Computed Debye temperature, volume per atom and density of crystals of space group P-43m that contain tellurium

The table gives Debye temperature, volume per atom and density of 16 crystals of space group P-43m that contain tellurium. These are calculated values, obtained with PBEsol in VASP.

```
crystal     elastic Debye temperature (K)  volume per atom (Å³)  density (g/cm³)
BeHg3Te4                              163                  31.0             7.51
NbCu3Te4                              215                  25.2             6.55
Zn3HgTe4                              193                  29.5             6.38
Cd3HgTe4                              152                  34.3             6.34
Be3HgTe4                              244                  25.0             6.13
Zn4TeO3                               291                  15.0             6.04
Zn4Te3O                               206                  23.1             5.94
Zn3CdTe4                              203                  29.5             5.77
Zn4Te3Se                              233                  26.5             5.66
Zn4Te3S                               245                  25.6             5.49
ZnBe3Te4                              296                  23.5             5.32
Be4Te3Se                              353                  20.8             4.98
Mg3HgTe4                              163                  33.7             4.83
MgMn3Te4                              161                  31.3             4.63
Mg4Te3Se                              194                  31.4             3.69
RbK3Na4Te4                            136                  39.1             2.85
```

The trend is negative. Crystals whose Debye temperature is higher usually show a smaller volume per atom. Zn4Te3S and Zn4Te3O go against this. Zn4Te3S has the higher Debye temperature (245 K against 206 K), yet its volume per atom is larger: 25.6 Å³ against 23.1 Å³. Compare also Mg4Te3Se with BeHg3Te4. The Debye temperature is higher for Mg4Te3Se (194 K) than for BeHg3Te4 (163 K). The volume per atom does not follow. It is larger for Mg4Te3Se (31.4 Å³) than for BeHg3Te4 (31.0 Å³).